For 9 crystals of space group C2/m that contain lanthanum, the mean nearest-neighbour distance, minimum optical phonon frequency and Young's modulus were calculated with PET-OMat-S using UPET 0.3.1, and the results are collected in the table below.

```
crystal     mean nearest-neighbour distance (Å)  min. optical phonon at Γ (cm⁻¹)  Young's modulus (GPa)
La2Sc2InN5                                2.326                             −142                    179
CaLa5                                     3.697                               29                     30
La4Ga2N5                                  2.111                               31                     95
La2MnSnO6                                 2.147                               38                    122
RbKLa2Te4                                 3.350                               50                     34
RbKLa2S4                                  3.017                               65                     54
KLaAl8                                    2.789                               78                     69
La2AlFeO6                                 2.031                               87                    201
La4C2N5                                   1.918                               88                    182
```

The Young's modulus ranges from 30 GPa for CaLa5 to 201 GPa for La2AlFeO6. As a rule, though not in every case, the mean nearest-neighbour distance is smaller where the Young's modulus is higher. For La2Sc2InN5 and La4Ga2N5 the pattern is reversed: La2Sc2InN5 has the higher Young's modulus (179 GPa vs 95 GPa) but the larger mean nearest-neighbour distance (2.326 Å vs 2.111 Å).

A negative value in the table denotes an imaginary frequency, which indicates that the structure is not stable in this form.